15 crystals that contain sulfur, elastic constant C11 and minimum optical phonon frequency. All values calculated with PET-OMat-S in UPET.

| crystal | C11 (GPa) | min. optical phonon at Γ (cm⁻¹) |
|---|---|---|
| Mg2Pb3Se2S3 (R3m) | 79.43 | 34.6 |
| In4CdP4S (R3m) | 100.31 | 36.4 |
| CaSnS3 (R3m) | 60.29 | 55.2 |
| Na4Ca2CS2 (P4/mmm) | 69.38 | -95.8 |
| Mg5TeSe2S2 (I-4m2) | 71.91 | 46.5 |
| CuBS2 (R3m) | 82.81 | 115.3 |
| CdCuS2 (R3m) | 82.63 | 51.8 |
| ZnPbS2 (P3m1) | 65.97 | 31.6 |
| MgBeCd2S4 (P3m1) | 70.26 | 34.9 |
| SnPb3Te2S2 (P4/mmm) | 75.71 | -123.3 |
| Nb2AlAsS4 (P-3m1) | 145.50 | 34.4 |
| Cd6TeSe4S (P3m1) | 67.98 | 20.0 |
| Cu4As2S (P4/mmm) | 142.28 | -72.4 |
| MgCd2SeS2 (P3m1) | 77.23 | 39.0 |
| LiCrSeS (R3m) | 127.78 | 160.0 |

The minimum optical phonon frequency of LiCrSeS, 160.0 cm⁻¹, is the highest in the table. That of SnPb3Te2S2, -123.3 cm⁻¹, is the lowest. The data show no clear dependence of elastic constant C11 on minimum optical phonon frequency. Similar minimum optical phonon frequency, different elastic constant C11: MgBeCd2S4 (34.9 cm⁻¹, 70.26 GPa) and Nb2AlAsS4 (34.4 cm⁻¹, 145.50 GPa).

Negative entries in the table denote imaginary phonon frequencies. An imaginary frequency means the structure is not stable in this form.